Using the unnamed code with PBEsol, I obtained mean nearest-neighbour distance and maximum atomic spin moment for 10 films with (11-20) faces. These are listed in the table.

| crystal | crystal structure | film | mean nearest-neighbour distance (Å) | max. spin moment of an atom (μB) |
|---|---|---|---|---|
| MnSb(11-20) | – | 8 Å, Mn at the surface | 2.65 | 3.36 |
| CrTe(11-20) | NiAs type | 4.0 Å | 2.66 | 3.12 |
| TiMnSb2(11-20) | – | 8 Å, Ti at the surface | 2.68 | 2.91 |
| FeCo2(11-20) | P-6m2 | 7.3 Å | 2.36 | 2.89 |
| NaCrSe2(11-20) | R-3m | 3.7 Å | 2.52 | 2.71 |
| Fe2Si(11-20) | P-3m1 | 7.8 Å | 2.35 | 2.47 |
| Fe3Ge2(11-20) | P-6m2 | 3.9 Å | 2.38 | 1.99 |
| CoNiCu(11-20) | P3m1 | 3.7 Å | 2.33 | 1.87 |
| Al3Co3Cu3Ir(11-20) | – | 8 Å, Co at the surface | 2.37 | 1.59 |
| Ni6Pt(11-20) | R-3m | 3.8 Å | 2.34 | 0.87 |

The largest maximum atomic spin moment in the table belongs to MnSb(11-20) (3.36 μB), the smallest to Ni6Pt(11-20) (0.87 μB). On the whole, a larger mean nearest-neighbour distance goes with a larger maximum atomic spin moment in this table. TiMnSb2(11-20) and MnSb(11-20) are an exception. TiMnSb2(11-20) has the larger mean nearest-neighbour distance (2.68 Å against 2.65 Å). Yet its maximum atomic spin moment is smaller, at 2.91 μB against 3.36 μB. I also find the tendency broken by Fe3Ge2(11-20) and FeCo2(11-20). The mean nearest-neighbour distance of Fe3Ge2(11-20) is larger, 2.38 Å compared with 2.36 Å, but its maximum atomic spin moment of 1.99 μB is smaller than the 2.89 μB of FeCo2(11-20). CoNiCu(11-20) and Ni6Pt(11-20) have nearly the same mean nearest-neighbour distance (2.33 Å and 2.34 Å), but clearly different maximum atomic spin moments: 1.87 μB and 0.87 μB.